Point defects in crystals that contain vanadium and their calculated gap between filled and empty levels, distance to the site's neighbours and change in volume per atom

Listed here are 13 point defects in crystals that contain vanadium with their gap between filled and empty levels, distance to the site's neighbours and change in volume per atom, calculated at the PBEsol level using the unnamed code.

| crystal | crystal structure | defect | gap between filled and empty levels (eV) | mean distance to neighbours (Å) | change in volume (%) |
|---|---|---|---|---|---|
| YVO4 | I4_1/a | Ta-doped, cell of 24 atoms | 2.834 | 1.8641 | 1.57 |
| ScVO4 | I4_1/a | Ag-doped, cell of 24 atoms | 0.883 | 1.9672 | 0.23 |
| NbVO5 | Cc | Cl-doped, cell of 28 atoms | 0.359 | 2.3756 | 3.99 |
| VFeBi | half-Heusler | Ta-doped, cell of 24 atoms | 0.285 | 2.5621 | 1.11 |
| Ca2VO3 | C2/m | Cr-doped, cell of 48 atoms | 0.231 | 2.1955 | 0.37 |
| V2O5 | C2/c | 5% N | 0.225 | 1.8305 | 0.72 |
| BiVO4 | I4_1/a | 12.5% Cl | 0.220 | 2.3691 | 14.02 |
| Ta3VO10 | Pm | 2.5% F | 0.170 | 2.0911 | 0.31 |
| MgVO3 | Cmcm | N-doped, cell of 40 atoms | 0.113 | 1.5961 | 0.01 |
| V2Mn2O7 | C2/m | P-doped, cell of 33 atoms | 0.112 | 2.2753 | 1.96 |
| VAg3O4 | C2/c | F-doped, cell of 32 atoms | 0.000 | 1.8250 | 1.20 |
| MgVO2 | C2/m | Sr-doped, cell of 32 atoms | 0.000 | 2.3157 | 4.52 |
| VCoSi | half-Heusler | 12.5% Pd | 0.000 | 2.4356 | 2.52 |

No clear trend links the gaps between filled and empty levels in the table to the changes in volume per atom.